Listed are 18 crystals of three elements with their band gaps, as calculated in ABINIT 10.8.3 with WC. Before these calculations, the structures had been relaxed with HSE06. The mean atomic mass came from the formula, not from the calculations.

| crystal | mean atomic mass (u) | band gap (eV) |
|---|---|---|
| AuIrTe2 (R-3m) | 161.1 | 0.21 |
| GaAgTe2 (I-42d) | 108.2 | 0.23 |
| InAlSb2 (P3m1) | 96.3 | 0.32 |
| AlInAs2 (P3m1) | 72.9 | 0.46 |
| B2SbAs (P3m1) | 54.6 | 0.53 |
| B2SbAs (Cm) | 54.6 | 0.57 |
| GaCuO2 (R-3m) | 41.3 | 0.92 |
| AuIrS2 (R-3m) | 113.3 | 0.93 |
| AgGaS2 (I-42d) | 60.4 | 0.94 |
| InAlN2 (P3m1) | 42.5 | 0.96 |
| BaZrN2 (P4/nmm) | 64.1 | 1.04 |
| Nb2MoO8 (Cmm2) | 37.3 | 1.42 |
| AlAgS2 (I-42d) | 49.7 | 1.81 |
| PbTiO3 (P4mm) | 60.6 | 1.89 |
| SnSiO4 (P4_122) | 35.1 | 2.77 |
| SnSiO4 (F-43m) | 35.1 | 3.11 |
| Si3SnO8 (P3) | 27.6 | 3.63 |
| Si2N2O (Cmc2_1) | 20.0 | 5.03 |

Of the crystals listed, Si2N2O had the largest band gap, 5.03 eV, and AuIrTe2 the smallest band gap, 0.21 eV. On the whole, a larger band gap went with a lower mean atomic mass in this table. The comparison of PbTiO3 with GaCuO2 ran the other way. With 1.89 eV against 0.92 eV, PbTiO3 had the larger band gap, yet its mean atomic mass of 60.6 u was higher than the 41.3 u of GaCuO2. Of the crystals listed, 4 contain silicon. Their mean band gap was 3.63 eV, that of the others 0.87 eV. GaCuO2 and AuIrS2 had nearly the same band gap (0.92 eV and 0.93 eV) but clearly different mean atomic mass: 41.3 u against 113.3 u.